Computed elastic constant C13, mean nearest-neighbour distance and elastic constant C12 for crystals of space group P-3m1

The table brings together 13 crystals of space group P-3m1 and their elastic constant C13, mean nearest-neighbour distance and elastic constant C12, every figure the result of a calculation with r2SCAN, run in the unnamed code.

```
crystal    C13 (GPa)  mean nearest-neighbour distance (Å)  C12 (GPa)
Ag3IBr2         36.6                               2.9334       35.9
Mg3Sb2          21.4                               2.8785       39.9
Ag3Br2Cl        42.1                               2.8381       40.1
AgAuSn2         47.4                               2.8248       70.2
Y2S3            59.0                               2.7247       66.5
NiPdSn2         93.0                               2.6253      107.6
ZrNbC2         149.6                               2.3169      129.2
Nb4Si2CN       184.5                               2.3146      158.5
ZrTiC2         128.7                               2.2581      125.5
LaGa2N3         99.5                               2.2535      139.8
TaNbC          134.8                               2.1910      161.4
ScGa2InO6      144.5                               1.9770      159.5
ScGaCu2O4      107.4                               1.8879       85.0
```

- Where the elastic constant C12 is higher, the mean nearest-neighbour distance is usually smaller.
- The comparison of Nb4Si2CN with ScGaCu2O4 goes against the trend. With 158.5 GPa to 85.0 GPa, Nb4Si2CN has the higher elastic constant C12, but with 2.3146 Å to 1.8879 Å, its mean nearest-neighbour distance is the larger of the two.
- Ag3IBr2 has the largest mean nearest-neighbour distance in the table, 2.9334 Å, and ScGaCu2O4 the smallest mean nearest-neighbour distance, 1.8879 Å.